### Minimum optical phonon frequency, lattice parameter a and density in a set of crystals with the cubic Laves structure that contain zinc

For 6 crystals with the cubic Laves structure that contain zinc, the minimum optical phonon frequency, lattice parameter a and density were calculated with MACE-MPA-0 using MACE. The results are collected in the following table. Mean atomic masses are also listed. They follow from the formula of each crystal rather than from the calculations.

```
crystal  mean atomic mass (u)  min. optical phonon at Γ (cm⁻¹)  a (Å)  density (g/cm³)
MgZn2                    51.7                             60.2  7.356              5.2
TiZn2                    59.5                             88.5  7.129              6.6
ZrZn2                    74.0                             92.8  7.372              7.4
NbZn2                    74.6                            104.0  7.141              8.2
CsZn2                    87.9                            −56.7  9.064              4.7
TaZn2                   103.9                            102.4  7.087             11.6
```

Ordering the crystals by minimum optical phonon frequency shows that the density mostly follows. Those with a higher minimum optical phonon frequency usually have a higher density. The trend does not hold for all pairs. The minimum optical phonon frequency of NbZn2 is higher than that of TaZn2 (104.0 cm⁻¹ against 102.4 cm⁻¹), but its density is lower (8.2 g/cm³ against 11.6 g/cm³). Where the table lists a negative phonon frequency, this should be read as an imaginary frequency, and the structure in this form is accordingly not stable.